For 8 crystals of two elements, the maximum atomic spin moment, Fermi velocity and density of states near the Fermi level were calculated with FLEUR MaX-R8.1 at the PW91 level. The results are given in the table. All structures had been relaxed previously, using PBE.

| crystal | max. spin moment of an atom (μB) | mean Fermi velocity (×10⁵ m/s) | DOS within 0.2 eV of the Fermi level (states/eV per atom) |
|---|---|---|---|
| FeNi3 (Cu3Au type) | 2.9 | 2.927 | 0.8 |
| FeCo (Cmmm) | 2.6 | 3.767 | 0.8 |
| FeCo2 (CdI2 type) | 2.5 | 3.106 | 1.0 |
| Co2Rh (CdI2 type) | 1.8 | 3.144 | 1.3 |
| FeCo3 (Cu3Au type) | 2.6 | 3.105 | 1.0 |
| MnNi (P4/mmm) | 3.4 | 3.343 | 0.8 |
| Fe2Co (Fmmm) | 2.6 | 3.854 | 0.7 |
| NiPd (CsCl type) | 0.8 | 2.894 | 1.4 |

The extremes of the maximum atomic spin moment are given by MnNi with 3.4 μB at the upper end and by NiPd with 0.8 μB at the lower end. Where the density of states near the Fermi level is higher, the maximum atomic spin moment is mostly smaller. Not every pair fits. For FeNi3 the density of states near the Fermi level is 0.8 states/eV per atom and the maximum atomic spin moment is 2.9 μB. For Fe2Co they are 0.7 states/eV per atom and 2.6 μB. The maximum atomic spin moment of FeNi3 is larger, although its density of states near the Fermi level is higher.